Below, the table shows the ionisation energy, band gap and electron affinity of 13 films that contain cadmium, as we calculate them with PBE0@PBE in GPAW. The calculations use crystal structures that we relax beforehand with PBEsol.

```
crystal           crystal structure    film  ionisation energy (eV)  band gap (eV)  electron affinity (eV)
Cd2TeSe(11-20)                 P3m1   6.7 Å                    6.46          3.143                   3.314
ZnCdF4(100)                    Cmmm  13.9 Å                   10.41          5.384                   5.023
MgCdSe2(110)                  I-42d  10.6 Å                    6.97          3.523                   3.451
CdPbS2(10-10)                  R-3m   6.9 Å                    6.27          2.547                   3.722
Be2CdHgS4(11-20)               P3m1   3.7 Å                    7.11          4.134                   2.980
ZnCdSe2(010)                     Cm   4.1 Å                    6.98          4.023                   2.959
Cd2PI(11-20)                   P3m1   8.7 Å                    6.09          2.792                   3.294
ZnCdSeS(11-20)                 P3m1   8.1 Å                    7.05          3.693                   3.361
CdSe(110)               zinc blende  10.8 Å                    6.60          2.750                   3.845
RbYCdAs2(010)                Cmc2_1  22.5 Å                    4.17          1.655                   2.510
ZnCd2SeS2(100)                I-4m2   4.1 Å                    6.64          3.643                   2.995
Cd4HgTe5(100)                   I-4  20.5 Å                    5.93          1.975                   3.956
CdS(10-10)                 wurtzite  14.3 Å                    6.95          3.005                   3.941
```

At 5.023 eV, the electron affinity of ZnCdF4(100) is the largest electron affinity in the table. The smallest electron affinity belongs to RbYCdAs2(010), with 2.510 eV. Sorting the crystals by electron affinity does not bring the ionisation energy into any clear order.